Results for crystals of the Cu3Au type: lattice parameters a

Below are lattice parameters a for 18 crystals of the Cu3Au type, as obtained from calculations with PBEsol+D3(BJ) in GPAW. The mean atomic mass is not a calculated result. It follows from the chemical formula.

| crystal | a (Å) | mean atomic mass (u) |
|---|---|---|
| Pt3Sn | 3.96 | 176 |
| TiRh3 | 3.77 | 89 |
| In3Sb | 4.64 | 117 |
| NiPt3 | 3.79 | 161 |
| InAg3 | 4.08 | 110 |
| MnPt3 | 3.84 | 160 |
| TiPt3 | 3.86 | 158 |
| ScAl3 | 4.02 | 31 |
| NbRu3 | 3.82 | 99 |
| Ag3Au | 4.01 | 130 |
| PtMo3 | 3.89 | 121 |
| Al3Cu | 3.85 | 36 |
| Ni3Si | 3.44 | 51 |
| Cu3Pt | 3.63 | 96 |
| ScGa3 | 3.98 | 64 |
| CoPd3 | 3.76 | 95 |
| Au3Pd | 4.00 | 174 |
| TiAl3 | 3.90 | 32 |

Sorting the entries by mean atomic mass does not produce any clear trend in lattice parameter a. In3Sb has the largest lattice parameter a, at 4.64 Å. Ni3Si has the smallest, at 3.44 Å.